# Crystals that contain indium: volume per atom and longitudinal speed of sound

For 12 crystals that contain indium, the volume per atom and longitudinal speed of sound were calculated in tblite 0.8.0 with GFN1-xTB. The results are tabulated here.

```
crystal	volume per atom (Å³)	longitudinal speed of sound (km/s)
Al5InP6 (Cm)	22.3	6.48
AlInP2 (I-42d)	23.7	5.58
AlGaIn2P4 (Cm)	23.9	5.39
Al2InAsP2 (Imm2)	23.1	5.32
In3BP4 (P-43m)	22.4	5.11
Ga3In3AsP5 (Cm)	24.2	4.92
Al10GaInAs12 (Amm2)	22.1	4.86
GaIn6P7 (R3m)	25.9	4.82
GaIn2AsP2 (I-4m2)	25.2	4.52
In5As2P3 (Imm2)	27.1	4.21
Ga2InAs3 (P6_3mc)	24.5	4.14
Ga2InAs3 (I-4m2)	24.5	4.12
```

For Al5InP6 the longitudinal speed of sound is 6.48 km/s, the highest longitudinal speed of sound listed. For Ga2InAs3 (I-4m2) it is 4.12 km/s, the lowest longitudinal speed of sound listed. In most cases, the volume per atom is smaller where the longitudinal speed of sound is higher. AlInP2 has a higher longitudinal speed of sound than Al10GaInAs12 (5.58 km/s against 4.86 km/s). Its volume per atom is nevertheless larger: 23.7 Å³ against 22.1 Å³. Averaged over the 5 crystals that contain aluminium, the longitudinal speed of sound is 5.53 km/s. Averaged over the others, it is 4.55 km/s.